Here I collect 15 films with (100) faces that contain iridium together with their surface energy and mean nearest-neighbour distance. All values come from my own PET-OMat-S calculations in UPET.

| crystal | crystal structure | film | surface energy (J/m²) | mean nearest-neighbour distance (Å) |
|---|---|---|---|---|
| GaNiIrBi(100) | Pmn2_1 | 7.8 Å | 0.8 | 2.5154 |
| IrSbTe(100) | Pca2_1 | 9.6 Å | 0.9 | 2.6101 |
| CeIr2P2(100) | P4/nmm | 6.2 Å | 1.2 | 2.4924 |
| Ir2RuSi6(100) | I4/mmm | 5.9 Å | 1.3 | 2.4131 |
| CoIrSiGe(100) | P2_1 | 4.6 Å | 1.3 | 2.3297 |
| NiIr2Si6(100) | Immm | 7.8 Å | 1.3 | 2.3713 |
| TiIrSi2(100) | Pmn2_1 | 7.9 Å | 1.3 | 2.4649 |
| PtIrSi2(100) | Pmn2_1 | 3.5 Å | 1.4 | 2.3967 |
| HfIrSi2(100) | Pmn2_1 | 6.1 Å | 1.4 | 2.5157 |
| NiIrSi2(100) | Pmn2_1 | 5.2 Å | 1.8 | 2.3075 |
| CoAgIr(100) | Imm2 | 6.7 Å | 1.9 | 2.5280 |
| YIr2Si2(100) | I4/mmm | 6.0 Å | 2.0 | 2.5084 |
| PdIr4(100) | C2/m | 7.9 Å | 2.4 | 2.6269 |
| ZrTaIr2Si2(100) | Pmn2_1 | 5.8 Å | 2.5 | 2.4808 |
| CoIr2(100) | Immm | 6.7 Å | 2.6 | 2.5395 |

I find the largest mean nearest-neighbour distance for PdIr4(100), at 2.6269 Å, and the smallest for NiIrSi2(100), at 2.3075 Å. If there is a connection between surface energy and mean nearest-neighbour distance in these crystals, the table does not show it clearly.